The table below lists the change in volume per atom and distance to the site's neighbours of 6 boron-doped crystals that contain oxygen, all calculated with PET-OMat-S+D3(BJ) in UPET.

```
crystal    crystal structure                                                              defect  change in volume (%)  mean distance to neighbours (Å)
SiO2                P4_2/mnm                                           B-doped, cell of 24 atoms                  1.57                            1.929
Na2CO3                  C2/m                                           B-doped, cell of 48 atoms                  0.51                            1.373
ZnGeO3                   R-3                                           B-doped, cell of 40 atoms                 −0.43                            1.417
ZnBe3O4                I-42m  B-doped, +0.5% biaxial strain in the (001) plane, cell of 40 atoms                 −1.00                            1.511
ZnSi2SnO7                 C2                                           B-doped, cell of 33 atoms                 −1.94                            1.482
GeO2                  P3_121                                           B-doped, cell of 27 atoms                 −5.38                            1.487
```

In this set, B-doped SiO2 has the largest change in volume per atom, 1.57 %, and B-doped GeO2 the smallest, −5.38 %. Change in volume per atom and distance to the site's neighbours don't seem to be connected in any obvious way here.